## Table of formation energy, mean nearest-neighbour distance, maximum zone-centre phonon frequency without LO shift and minimum optical phonon frequency for a set of crystals of space group P2_1/m

This report covers 8 crystals of space group P2_1/m. Their formation energy, mean nearest-neighbour distance, maximum zone-centre phonon frequency without LO shift and minimum optical phonon frequency were obtained from LDA calculations carried out in CP2K 2026.2 and are given in the following table.

<table>
<tr><th>crystal</th><th>formation energy (eV/atom)</th><th>mean nearest-neighbour distance (Å)</th><th>max. phonon at Γ, no LO shift (cm⁻¹)</th><th>min. optical phonon at Γ (cm⁻¹)</th></tr>
<tr><td>SnBiSbTe4</td><td>−0.19</td><td>3.031</td><td>154.31</td><td>35.2</td></tr>
<tr><td>SnP2</td><td>0.09</td><td>2.302</td><td>457.74</td><td>35.6</td></tr>
<tr><td>ScSbTe2Se</td><td>−0.82</td><td>2.751</td><td>254.47</td><td>44.9</td></tr>
<tr><td>InSbTe2Se</td><td>−0.27</td><td>2.850</td><td>178.19</td><td>46.4</td></tr>
<tr><td>SiGeSn2</td><td>0.07</td><td>2.469</td><td>375.22</td><td>47.5</td></tr>
<tr><td>SbAsTe2Se</td><td>−0.12</td><td>2.834</td><td>201.10</td><td>49.4</td></tr>
<tr><td>ZnSnO2</td><td>−1.34</td><td>2.021</td><td>597.68</td><td>69.1</td></tr>
<tr><td>ZrTiSi2</td><td>−0.89</td><td>2.510</td><td>427.95</td><td>161.5</td></tr>
</table>

The values of mean nearest-neighbour distance are bounded by those of SnBiSbTe4 and ZnSnO2, at 3.031 Å and 2.021 Å respectively. Crystals with a larger mean nearest-neighbour distance tend to have a lower maximum zone-centre phonon frequency without LO shift, although the relation is not strict. The comparison of ZrTiSi2 with SiGeSn2 runs against this tendency. Although the mean nearest-neighbour distance of ZrTiSi2 is larger, at 2.510 Å compared with 2.469 Å, its maximum zone-centre phonon frequency without LO shift of 427.95 cm⁻¹ is higher than the 375.22 cm⁻¹ of SiGeSn2. It remains outside the scope of such calculations to show whether all these crystals can be made, and some are known only on paper.